### Maximum shift of a host atom, defect formation energy and maximum gap near the Fermi level of point defects in crystals that contain nitrogen

The table below lists the maximum shift of a host atom, defect formation energy and maximum gap near the Fermi level of 11 point defects in crystals that contain nitrogen, all calculated with PBE in the unnamed plane-wave code.

```
crystal,crystal structure,defect,max. shift of a host atom (Å),defect formation energy (eV),max. gap near the Fermi level (eV)
Ge2SiN4,R3m,"N vacancy (site 3 of 4), cell of 27 atoms",0.033,3.3,0.76
SiGe4SnN8,P1,"Si-on-Ge antisite (site 3 of 4), cell of 28 atoms",0.114,-2.3,1.39
Ga4P3N,P-4m2,"P vacancy (site 1 of 2), cell of 31 atoms",0.117,2.8,0.27
MgZnSi2N4,P2_1,"N vacancy (site 1 of 4), cell of 31 atoms",0.145,5.1,1.75
Si3Ge2SnN8,Pm,"Si-on-Ge antisite (site 1 of 2), cell of 42 atoms",0.173,-2.5,2.38
Y2ScAlN4,R3m,"Sc vacancy (site 2 of 2), cell of 47 atoms",0.217,8.7,0.27
Zr3N4,Fd-3m,"Zr vacancy (6-fold site), cell of 27 atoms",0.239,7.3,0.71
SiGe5N8,Pm,"Ge vacancy (site 4 of 5), cell of 41 atoms",0.279,8.7,1.65
BN,zinc blende,"N interstitial, cell of 33 atoms",0.620,11.4,1.91
InAlN2,Cm,"In interstitial, cell of 37 atoms",1.283,7.7,0.56
Zr3Hf3N8,Imm2,"Hf interstitial, cell of 29 atoms",1.513,0.9,0.70
```

I don't see any clear relation between defect formation energy and maximum gap near the Fermi level in this table. Splitting the table: 5 crystals contain silicon, and their mean maximum gap near the Fermi level is 1.59 eV, against 0.74 eV for the remaining ones.

All defects here are neutral. Their energies are for atoms exchanged with the pure elements.